We calculate the mean nearest-neighbour distance and effective electron mass of 8 crystals that contain tantalum with r2SCAN, running VASP, and collect the results in this table. We derive the mean atomic mass from the chemical formula, not from the calculations.

| crystal | mean nearest-neighbour distance (Å) | electron mass (mₑ) | mean atomic mass (u) |
|---|---|---|---|
| NaLiTaNbSe6 (Cm) | 2.4645 | 0.8 | 77.76 |
| Ba2TaBiO6 (C2/m) | 2.1731 | 0.5 | 76.06 |
| Ta2O5 (C2/c) | 1.8964 | 2.0 | 63.13 |
| TaNbAg2O6 (R32) | 2.0798 | 0.5 | 58.56 |
| BaLi2Ta2O7 (I4/mmm) | 2.0472 | 0.4 | 52.09 |
| Sc2TaNbO8 (Cm) | 1.9471 | 1.1 | 40.98 |
| ScTaNbAlO8 (Cm) | 1.8998 | 1.2 | 39.48 |
| Li2TaNbO6 (Pmm2) | 1.8840 | 0.6 | 38.37 |

- The mean nearest-neighbour distance ranges from 1.8840 Å for Li2TaNbO6 to 2.4645 Å for NaLiTaNbSe6.
- The mean nearest-neighbour distance and the mean atomic mass tend to rise together: a larger mean nearest-neighbour distance usually comes with a higher mean atomic mass.
- Compare BaLi2Ta2O7 with Ta2O5: BaLi2Ta2O7 has a larger mean nearest-neighbour distance (2.0472 Å against 1.8964 Å), and still its mean atomic mass is lower (52.09 u against 63.13 u).
- With mean nearest-neighbour distances of 1.8964 Å and 1.8840 Å, Ta2O5 and Li2TaNbO6 are almost alike in this respect. Their mean atomic masses, 63.13 u and 38.37 u, are not.